**Computed density of states near the Fermi level and mean nearest-neighbour distance for crystals that contain zirconium**

With PW91 in VASP 6.6.1, the density of states near the Fermi level and mean nearest-neighbour distance were calculated for 11 crystals that contain zirconium, and the table collects the results. The column of mean atomic mass is derived from the formula rather than calculated.

```
crystal	mean atomic mass (u)	DOS within 0.2 eV of the Fermi level (states/eV per atom)	mean nearest-neighbour distance (Å)
ZrSiS4 (Cmmm)	41.3	0.13	2.3730
ZrPtSi2 (Pmc2_1)	85.6	0.52	2.5709
ZrWN2 (R-3m)	75.8	0.47	2.2197
Zr2TaSbN4 (P-6m2)	67.6	0.40	2.2622
ZrW2Mo (P2/m)	138.7	0.77	2.7610
ZrSiSe4 (Cmmm)	72.5	0.18	2.5318
ZrPt (CsCl type)	143.2	1.03	2.9089
ZrHf3N4 (Pm-3m)	85.3	0.33	2.2768
ZrN (zinc blende)	52.6	0.36	2.1525
ZrHfVO6 (P3m1)	46.3	0.34	2.1148
ZrRuSi2 (Pmc2_1)	62.1	0.47	2.5142
```

As a tendency, crystals whose mean atomic mass is higher also have a higher density of states near the Fermi level. A counterexample is ZrHf3N4, whose mean atomic mass of 85.3 u is higher than the 62.1 u of ZrRuSi2, while its density of states near the Fermi level, 0.33 states/eV per atom, is lower than the 0.47 states/eV per atom found for ZrRuSi2. ZrSiSe4 and ZrN form another exception. Although the mean atomic mass of ZrSiSe4 is higher (72.5 u against 52.6 u), its density of states near the Fermi level is lower (0.18 states/eV per atom against 0.36 states/eV per atom). At the extremes of density of states near the Fermi level stand ZrPt with 1.03 states/eV per atom and ZrSiS4 with 0.13 states/eV per atom.